We run MACE-MPA-0+D3(BJ) calculations in MACE on 12 single layers and collect their energy above the bulk and mean nearest-neighbour distance in the table below.

```json
[
  {"crystal": "YCl3", "energy above the bulk (J/m²)": 0.13, "mean nearest-neighbour distance (Å)": 2.661},
  {"crystal": "GeSnSe2S2", "energy above the bulk (J/m²)": 0.40, "mean nearest-neighbour distance (Å)": 2.521},
  {"crystal": "Hf2SeS3", "energy above the bulk (J/m²)": 0.42, "mean nearest-neighbour distance (Å)": 2.558},
  {"crystal": "InGeTe3", "energy above the bulk (J/m²)": 0.43, "mean nearest-neighbour distance (Å)": 2.636},
  {"crystal": "Bi4Te4SeS", "energy above the bulk (J/m²)": 0.43, "mean nearest-neighbour distance (Å)": 3.033},
  {"crystal": "InSb2Se4Br", "energy above the bulk (J/m²)": 0.44, "mean nearest-neighbour distance (Å)": 2.721},
  {"crystal": "InBi4SbTe9", "energy above the bulk (J/m²)": 0.49, "mean nearest-neighbour distance (Å)": 3.033},
  {"crystal": "InBi2SbTe6", "energy above the bulk (J/m²)": 0.49, "mean nearest-neighbour distance (Å)": 2.992},
  {"crystal": "Mo3Te2Se3S", "energy above the bulk (J/m²)": 0.49, "mean nearest-neighbour distance (Å)": 2.535},
  {"crystal": "Bi4Sb2Te9", "energy above the bulk (J/m²)": 0.49, "mean nearest-neighbour distance (Å)": 3.047},
  {"crystal": "W2MoSe3S3", "energy above the bulk (J/m²)": 0.51, "mean nearest-neighbour distance (Å)": 2.450},
  {"crystal": "As", "energy above the bulk (J/m²)": 0.72, "mean nearest-neighbour distance (Å)": 2.494}
]
```

The mean nearest-neighbour distance runs from 2.450 Å for W2MoSe3S3 up to 3.047 Å for Bi4Sb2Te9. Sorting by energy above the bulk doesn't sort the crystals by mean nearest-neighbour distance in any clear way.